## Band gap and electron affinity of films that contain magnesium

This table covers 12 films that contain magnesium. It gives their band gap and electron affinity, calculated with PBEsol. The program was Quantum ESPRESSO 7.5. The atomic positions and cells were relaxed with PBE before this step.

| crystal | crystal structure | film | band gap (eV) | electron affinity (eV) |
|---|---|---|---|---|
| MgF2(100) | rutile | 11.7 Å | 6.31 | 3.21 |
| MgSiO3(0001) | R-3 | 9.1 Å | 4.08 | 1.12 |
| MgHf2O5(001) | Cmcm | 15.7 Å | 3.59 | 1.88 |
| MgO(0001) | P6_3/mmc | 10.6 Å | 3.27 | 2.32 |
| Mg5Se2S3(11-20) | R3m | 8.2 Å | 2.94 | 3.38 |
| MgSiN2(110) | I-42d | 9.8 Å | 2.57 | 2.79 |
| MgGeO3(100) | C2/m | 11.6 Å | 1.71 | 5.17 |
| Mg2PCl(11-20) | P3m1 | 7.9 Å | 1.47 | 3.55 |
| MgSiAs2(010) | Pna2_1 | 12.6 Å | 1.32 | 4.02 |
| MgZnO2(110) | P4/mmm | 10.7 Å | 1.19 | 3.51 |
| MgHgTeSe(11-20) | R3m | 13.5 Å | 0.94 | 4.36 |
| Mg2ZnCdO4(110) | P4mm | 11.1 Å | 0.87 | 3.92 |

Of all entries, MgF2(100) has the largest band gap: 6.31 eV. At the other end is Mg2ZnCdO4(110), with 0.87 eV. There is a negative tendency. Where the band gap is larger, the electron affinity is mostly smaller. An exception: MgGeO3(100) has a larger band gap than MgZnO2(110) (1.71 eV against 1.19 eV). Its electron affinity is larger all the same (5.17 eV against 3.51 eV). The tendency also fails for MgF2(100) compared with MgHf2O5(001). MgF2(100) has the larger band gap (6.31 eV against 3.59 eV). Its electron affinity is nevertheless larger (3.21 eV against 1.88 eV).